Debye temperature, density and elastic constant C44 of crystals of two elements

LDA calculations in SIESTA gave the Debye temperature, density and elastic constant C44 listed here for 8 crystals of two elements.

| crystal | elastic Debye temperature (K) | density (g/cm³) | C44 (GPa) |
|---|---|---|---|
| GaAu3 (Cu3Au type) | 134.25 | 16.609 | 26.48 |
| Ir2P (antifluorite) | 358.21 | 16.460 | 57.15 |
| In2Au (antifluorite) | 176.80 | 10.483 | 25.94 |
| Ru2P (antifluorite) | 361.71 | 9.473 | 32.08 |
| FeNi (P4/mmm) | 545.76 | 9.214 | 171.76 |
| NbGe (rock salt) | 368.30 | 7.894 | 27.57 |
| CdSe (NiAs type) | 190.29 | 7.123 | 13.96 |
| TiO2 (I4_1/amd) | 534.82 | 4.000 | 35.10 |

The Debye temperature ranges from 134.25 K for GaAu3 to 545.76 K for FeNi. On the whole, the Debye temperature is higher where the elastic constant C44 is higher. GaAu3 and CdSe are an exception. With 26.48 GPa against 13.96 GPa, GaAu3 has the higher elastic constant C44, yet its Debye temperature of 134.25 K is lower than the 190.29 K of CdSe.